Crystals of space group P2/c that contain oxygen: lattice parameter a and lattice parameter b

Each row is one of 8 crystals of space group P2/c that contain oxygen. The columns give the lattice parameter a and lattice parameter b. These are calculated values (AM05, SIESTA).

```
crystal  a (Å)  b (Å)
MgWO4     4.72   5.72
ZrTiO4    5.48   5.50
LaNbO4    5.30   5.68
YTaO4     5.10   5.44
HfTiO4    5.46   5.47
TaInO4    4.87   5.83
YNbO4     5.10   5.41
LuNbO4    5.05   5.33
```

In this table, lattice parameter a and lattice parameter b show no clear relation.